### Calculated defect formation energy and maximum shift of a host atom of point defects in crystals that contain thallium

This page gathers defect formation energy and maximum shift of a host atom for 11 point defects in crystals that contain thallium. None of these numbers are measured. They come from PET-OMat-S calculations run in UPET 0.3.1.

```
crystal,crystal structure,defect,defect formation energy (eV),max. shift of a host atom (Å)
TlBiS2,R-3m,"S interstitial, +1.5% biaxial strain in the (0001) plane, cell of 29 atoms",0.99,0.80
TlBr,rock salt,"Tl interstitial, cell of 33 atoms",2.85,0.45
Mg17Al6Tl6,C2,"Tl vacancy (next to 1 Al, 9 Mg and 2 Tl), cell of 28 atoms",0.09,0.83
TlI,I4/mmm,"Tl vacancy, +1% biaxial strain in the (001) plane, cell of 31 atoms",-0.18,0.17
NbTl3Se2S2,Fmm2,"S vacancy, cell of 31 atoms",3.25,0.34
AlTlAsP,P3m1,"Tl interstitial, cell of 37 atoms",2.10,0.46
TlNi2Se2,I4/mmm,"Se-on-Ni antisite, cell of 25 atoms",0.96,0.86
Na6TlBi,R-3m,"Tl vacancy, cell of 31 atoms",0.48,0.18
AlTlNi6N2,P4/mmm,"Ni vacancy (14-fold site), cell of 39 atoms",0.83,0.05
Tl2WCl6,Fm-3m,"H interstitial, cell of 37 atoms",2.41,0.02
Ti6AlTlN2,Fm-3m,"Al vacancy, cell of 39 atoms",2.85,0.07
```

Among these crystals, the S vacancy in NbTl3Se2S2 has the highest defect formation energy (3.25 eV) and the Tl vacancy in TlI the lowest (−0.18 eV). In this table there is no clear relation between defect formation energy and maximum shift of a host atom.

We consider neutral defects only, with energies for atoms exchanged with the pure elements.